# Crystals of three elements: densities of states near the Fermi level

This table gives calculated values of densities of states near the Fermi level for 20 crystals of three elements. The calculations were done with PBE in CP2K. The mean atomic mass is included for comparison. It follows from the formula rather than from the calculations.

```
crystal,mean atomic mass (u),DOS within 0.2 eV of the Fermi level (states/eV per atom)
Ta6GeSn (Pm-3),159.63,1.133
CdCo3N (Pm-3m),60.64,0.866
Co2CS (Pmn2_1),40.48,0.782
Mn6PdIr (P-6m2),78.53,0.762
TaNb3C4 (Pmmm),63.46,0.346
NbSi2C3 (Imm2),30.85,0.406
KTaS3 (cubic perovskite),63.25,0.365
HfTiN2 (P-6m2),63.59,0.282
Al2Cu2Pt (C2/m),75.23,0.296
LaPt2Si2 (P4/nmm),117.05,0.511
Sc3TiN4 (Pm-3m),29.85,0.168
CoRu2W (P4/mmm),111.23,0.866
SiGe3Pb2 (Cm),110.06,0.121
Hf2NCl (P-6m2),101.61,0.311
V6SiGe (Pm-3),50.80,1.415
VSiC2 (R3m),25.76,0.518
HfMoSe4 (P4/mmm),98.39,0.403
BaZrTe3 (P6_3/mmc),122.27,0.393
Ta2RuN3 (P-62m),84.17,0.450
ZnSnO2 (P-4m2),54.02,0.040
```

The highest density of states near the Fermi level in this table is that of V6SiGe, 1.415 states/eV per atom, while the lowest is that of ZnSnO2, 0.040 states/eV per atom. Knowing the density of states near the Fermi level of a crystal in this table tells us little about its mean atomic mass.